**Point defects in crystals that contain cadmium: maximum gap near the Fermi level, change in volume per atom and distance to the site's neighbours**

VASP 6.6.1 calculations at the PBEsol level provide the maximum gap near the Fermi level, change in volume per atom and distance to the site's neighbours listed here for 6 point defects in crystals that contain cadmium.

<table>
<tr><th>crystal</th><th>crystal structure</th><th>defect</th><th>max. gap near the Fermi level (eV)</th><th>change in volume (%)</th><th>mean distance to neighbours (Å)</th></tr>
<tr><td>Al2CdS4</td><td>I-4</td><td>25% Si</td><td>2.1</td><td>1.58</td><td>2.14</td></tr>
<tr><td>CdSe</td><td>wurtzite</td><td>12.5% Be</td><td>0.8</td><td>-6.03</td><td>2.30</td></tr>
<tr><td>CdHgPI</td><td>Pmm2</td><td>25% Al</td><td>0.8</td><td>-1.36</td><td>2.36</td></tr>
<tr><td>CdGeP2</td><td>I-42d</td><td>Pb-doped, cell of 32 atoms</td><td>0.6</td><td>2.31</td><td>2.58</td></tr>
<tr><td>CaCd2P2</td><td>P-3m1</td><td>25% S</td><td>0.2</td><td>1.55</td><td>2.83</td></tr>
<tr><td>CdPbSe2</td><td>R-3m</td><td>Ag-doped, cell of 28 atoms</td><td>0.5</td><td>-2.87</td><td>2.89</td></tr>
</table>

With 2.1 eV, Al2CdS4 with 25% Si has the largest maximum gap near the Fermi level listed, while CaCd2P2 with 25% S has the smallest at 0.2 eV. As a rule, a larger distance to the site's neighbours goes with a smaller maximum gap near the Fermi level in this table, though not in every case. One exception is Ag-doped CdPbSe2: its distance to the site's neighbours is larger than that of CaCd2P2 with 25% S (2.89 Å against 2.83 Å), yet its maximum gap near the Fermi level is larger (0.5 eV against 0.2 eV). Of the crystals in the table, 3 contain phosphorus. Their mean maximum gap near the Fermi level is 0.5 eV, while the remaining ones average 1.1 eV.